**Density of states near the Fermi level and Fermi velocity across a set of crystals of the WC type**

None of the values in this table are measured. The density of states near the Fermi level and Fermi velocity of these 7 crystals of the WC type come from WC calculations carried out in Elk. Before these calculations, the structures had been relaxed with PBE, which is not the method used for the values here. Unlike the other columns, the mean atomic mass needs no calculation, since the formula alone fixes it.

\begin{tabular}{lrrr}
\hline
crystal & mean atomic mass (u) & DOS within 0.2 eV of the Fermi level (states/eV per atom) & mean Fermi velocity (×10⁵ m/s) \\
\hline
MoC & 54 & 0.2 & 5.5 \\
MoP & 63 & 0.4 & 6.0 \\
AlSn & 73 & 0.4 & 11.9 \\
WN & 99 & 0.5 & 7.0 \\
CrN & 33 & 0.7 & 3.3 \\
TaC & 96 & 0.8 & 3.7 \\
TbTe & 143 & 3.6 & 0.7 \\
\hline
\end{tabular}

The Fermi velocity runs from 0.7 ×10⁵ m/s for TbTe up to 11.9 ×10⁵ m/s for AlSn. Compare Fermi velocity and density of states near the Fermi level and you find that the higher the Fermi velocity, the lower the density of states near the Fermi level, in most but not all cases. A counterexample is WN, which has a higher Fermi velocity than MoC (7.0 ×10⁵ m/s against 5.5 ×10⁵ m/s) and still a density of states near the Fermi level that is higher (0.5 states/eV per atom against 0.2 states/eV per atom).